We ran SevenNet-0 calculations in SevenNet on 11 crystals of space group Cmmm and collected their mean nearest-neighbour distance, bulk modulus and minimum optical phonon frequency in the table below.

\begin{tabular}{lrrr}
\hline
crystal & mean nearest-neighbour distance (Å) & bulk modulus (GPa) & min. optical phonon at Γ (cm⁻¹) \\
\hline
Al4Co2PtRu & 2.53 & 194 & 75 \\
NbWSi4 & 2.66 & 207 & 91 \\
TaSO & 2.16 & 193 & 40 \\
NbSnO4 & 2.07 & 182 & 107 \\
NaLiTa2O6 & 2.09 & 139 & -202 \\
MgCoF4 & 2.03 & 77 & 71 \\
NbBiO4 & 2.07 & 152 & -128 \\
SnTeO4 & 2.13 & 155 & -128 \\
PtRhO4 & 1.99 & 229 & 91 \\
SiGeSn2O8 & 1.89 & 217 & 118 \\
KLiTa2O6 & 2.14 & 136 & -228 \\
\hline
\end{tabular}

If you sort by minimum optical phonon frequency, you will see the bulk modulus climb along with it for most of the crystals, though not for every one. Take MgCoF4 (minimum optical phonon frequency 71 cm⁻¹, bulk modulus 77 GPa) and NbBiO4 (minimum optical phonon frequency −128 cm⁻¹, bulk modulus 152 GPa). The first has the higher minimum optical phonon frequency, but its bulk modulus is lower, which goes against the trend. A further exception comes from comparing NbSnO4 with Al4Co2PtRu. For minimum optical phonon frequency, NbSnO4 reaches 107 cm⁻¹ and Al4Co2PtRu reaches 75 cm⁻¹, so the minimum optical phonon frequency of NbSnO4 is higher. Even so, the bulk modulus of NbSnO4 (182 GPa) is lower than that of Al4Co2PtRu (194 GPa). The mean minimum optical phonon frequency is −130 cm⁻¹ among the 3 crystals that contain tantalum and 37 cm⁻¹ among the rest.

The table lists imaginary phonon frequencies as negative values. Where one occurs, the structure cannot be taken as stable in the form given.